**Computed density of states near the Fermi level and Fermi velocity of crystals of two elements**

The table lists the density of states near the Fermi level and Fermi velocity of 11 crystals of two elements. I calculated all values with LDA+SOC in FLEUR. For the structures, I used the result of a relaxation with PBE done before these runs.

```
crystal             DOS within 0.2 eV of the Fermi level (states/eV per atom)  mean Fermi velocity (×10⁵ m/s)
SiC (rock salt)                                                         0.157                           5.017
TaB2 (P6/mmm)                                                           0.329                           8.574
ZrN (rock salt)                                                         0.330                          10.257
SnC (rock salt)                                                         0.461                           6.803
HfSi (Cmmm)                                                             0.469                           4.657
PdSe (NiAs type)                                                        0.489                           4.322
WN (WC type)                                                            0.544                           6.464
IrTe2 (CdI2 type)                                                       0.580                           4.920
ScPt3 (Cu3Au type)                                                      0.716                           3.634
VSi (Cmmm)                                                              0.743                           4.297
TiRh (P4/mmm)                                                           1.268                           3.479
```

Crystals with a higher Fermi velocity mostly have a lower density of states near the Fermi level. ZrN does not follow this: its Fermi velocity is higher than that of SiC (10.257 ×10⁵ m/s against 5.017 ×10⁵ m/s), yet its density of states near the Fermi level is higher (0.330 states/eV per atom against 0.157 states/eV per atom). The highest Fermi velocity in the table belongs to ZrN (10.257 ×10⁵ m/s), the lowest to TiRh (3.479 ×10⁵ m/s).